# Computed mean nearest-neighbour distance and density of states near the Fermi level across films that contain lead

We calculate mean nearest-neighbour distance and density of states near the Fermi level for 15 films that contain lead with PBEsol, using SIESTA 5.4.2, and list them below.

```
crystal          crystal structure                     film  mean nearest-neighbour distance (Å)  DOS within 0.2 eV of the Fermi level (states/eV per atom)
GePb2C(11-20)                  R3m                    6.2 Å                                 2.20                                                       0.37
Zn3Pb2(10-10)                    –  11 Å, Pb at the surface                                 2.59                                                       0.31
NaLi4Ag2Pb(110)                  –   9 Å, Na at the surface                                 2.75                                                       0.38
Li4Ag2PbSb(110)                  –   9 Å, Sb at the surface                                 2.76                                                       0.28
Li4MgAg2Pb(110)                  –   9 Å, Mg at the surface                                 2.76                                                       0.35
RhPb(10-10)                 P6/mmm                   16.4 Å                                 2.76                                                       0.55
Li2AgPb(110)                     –   9 Å, Pb at the surface                                 2.78                                                       0.39
PdPb2(101)                  I4/mcm                    4.4 Å                                 2.80                                                       0.47
AuSn2Pb2(100)                 Aea2                   13.9 Å                                 2.85                                                       0.47
Sc3HfPb2(10-10)                  –   9 Å, Hf at the surface                                 2.92                                                       1.59
Hf5Sn6Pb4(0001)                  –  13 Å, Pb at the surface                                 2.95                                                       0.70
Sn4Pb(100)                   I-4m2                    7.0 Å                                 2.96                                                       0.41
Sc2Pb(10-10)                     –   9 Å, Sc at the surface                                 2.99                                                       1.60
YSc3Pb2(10-10)                   –    9 Å, Y at the surface                                 3.01                                                       1.54
InPb(010)                     C2/m                   13.7 Å                                 3.25                                                       0.52
```

As a rule, where the density of states near the Fermi level is higher, the mean nearest-neighbour distance is larger too. Compare RhPb(10-10) with Sn4Pb(100): the density of states near the Fermi level of RhPb(10-10) is higher at 0.55 states/eV per atom (against 0.41 states/eV per atom), but its mean nearest-neighbour distance of 2.76 Å is smaller than the 2.96 Å of Sn4Pb(100). Averaged over the 3 crystals that contain scandium, the density of states near the Fermi level is 1.58 states/eV per atom. The others average 0.43 states/eV per atom.